Point defects in crystals that contain carbon: maximum shift of a host atom, outward shift of the neighbours and density of states near the Fermi level

The table lists 12 point defects in crystals that contain carbon with their maximum shift of a host atom, outward shift of the neighbours and density of states near the Fermi level. All values come from PBE calculations run in the unnamed plane-wave code.

| crystal | crystal structure | defect | max. shift of a host atom (Å) | mean outward shift of neighbours (Å) | DOS within 0.4 eV of the Fermi level (states/eV per atom) |
|---|---|---|---|---|---|
| V3Al3C4O4 | Pm | O vacancy (next to 3 V), cell of 27 atoms | 0.1 | -0.07 | 0.36 |
| ZrHf6TiC2N6 | Pm | C-on-N antisite (site 1 of 6), cell of 32 atoms | 0.0 | -0.02 | 0.30 |
| ZrHfCN | Pmn2_1 | Zr-on-Hf antisite, cell of 32 atoms | 0.0 | 0.01 | 0.33 |
| Nb2AlC | P6_3/mmc | Nb-on-Al antisite, cell of 32 atoms | 0.1 | 0.02 | 0.43 |
| Nb3CN2 | Amm2 | C vacancy, cell of 29 atoms | 0.0 | 0.04 | 0.36 |
| Ti8C5 | R-3m | C vacancy (site 1 of 3), cell of 25 atoms | 0.1 | 0.06 | 0.64 |
| ZrTa3C4 | P2_1/m | Ta vacancy (site 2 of 3), cell of 31 atoms | 0.1 | 0.07 | 0.25 |
| Ti3CN2 | P-3m1 | Ti vacancy (next to 6 N), cell of 23 atoms | 0.1 | 0.08 | 0.25 |
| Zr8CN7 | C2/m | Zr vacancy (site 2 of 4), cell of 31 atoms | 0.1 | 0.10 | 0.27 |
| TiTaC2 | P4/mmm | C vacancy (next to 2 Ta and 4 Ti), cell of 31 atoms | 0.1 | 0.11 | 0.29 |
| Zr2Hf4C3N3 | Cm | Hf vacancy (next to 3 C and 3 N), cell of 23 atoms | 0.1 | 0.11 | 0.16 |
| Si2GeC | Pmn2_1 | Ge-on-C antisite, cell of 32 atoms | 0.4 | 0.34 | 0.17 |

The Ge-on-C antisite in Si2GeC has the largest outward shift of the neighbours here, 0.34 Å. The O vacancy in V3Al3C4O4 has the smallest, -0.07 Å. Now compare the density of states near the Fermi level with the outward shift of the neighbours. Crystals whose density of states near the Fermi level is higher mostly have a smaller outward shift of the neighbours. This is a tendency, not a strict rule.

The C vacancy in Ti8C5 and the C-on-N antisite in ZrHf6TiC2N6 break the pattern. The density of states near the Fermi level of the C vacancy in Ti8C5 is higher: 0.64 states/eV per atom against 0.30 states/eV per atom. But its outward shift of the neighbours is larger: 0.06 Å against -0.02 Å. Likewise for the C vacancy in TiTaC2 compared with the Ta vacancy in ZrTa3C4. The higher density of states near the Fermi level belongs to the C vacancy in TiTaC2, with 0.29 states/eV per atom against 0.25 states/eV per atom. Its outward shift of the neighbours should then follow the tendency. Instead it is larger, with 0.11 Å against 0.07 Å for the Ta vacancy in ZrTa3C4.